### Crystals that contain lead: density and mean nearest-neighbour distance

This table collects calculated density and mean nearest-neighbour distance for 14 crystals that contain lead, obtained with PBE as implemented in VASP 6.6.1. No calculation is needed for the mean atomic mass, which is determined by the formula.

| crystal | structure | density (g/cm³) | mean nearest-neighbour distance (Å) | mean atomic mass (u) |
|---|---|---|---|---|
| Ag2SiPbS4 | C2/m | 5.43 | 2.505 | 72.41 |
| Na2PbPN | P4/mmm | 5.00 | 2.503 | 59.63 |
| VSnPbC | Pmm2 | 7.06 | 2.254 | 97.22 |
| PbSe | P6_3/mmc | 6.46 | 3.008 | 143.09 |
| ZnPb3 | P6_3/mmc | 9.97 | 3.367 | 171.74 |
| Hf2SiPb | Pmn2_1 | 11.66 | 2.722 | 148.07 |
| HfTi2Pb3O9 | Pmm2 | 8.28 | 2.032 | 69.32 |
| PbTe | P6_3/mmc | 6.34 | 3.193 | 167.40 |
| ZrAl2PbO6 | Imm2 | 6.86 | 1.985 | 44.84 |
| Ca3PbO | Pm-3m | 4.92 | 2.641 | 68.69 |
| MoPb2 | P6_422 | 12.53 | 2.993 | 170.12 |
| InPb2N | P6_3/mmc | 9.37 | 2.776 | 135.81 |
| HgPbSeS | P3m1 | 6.40 | 2.711 | 129.71 |
| ZrTi2PbO6 | R32 | 6.71 | 2.049 | 49.02 |

For mean nearest-neighbour distance, the extremes are ZnPb3 with 3.367 Å and ZrAl2PbO6 with 1.985 Å. On the whole, the mean atomic mass follows the mean nearest-neighbour distance, with a larger mean nearest-neighbour distance usually accompanied by a higher mean atomic mass. This does not hold for Ca3PbO and VSnPbC. The mean nearest-neighbour distance of Ca3PbO is larger (2.641 Å against 2.254 Å), while its mean atomic mass is lower (68.69 u against 97.22 u). Slightly too low densities are typical of PBE, since it usually gives volumes slightly larger than measured. A calculated result does not mean that a crystal can be made. Some entries here exist only on paper.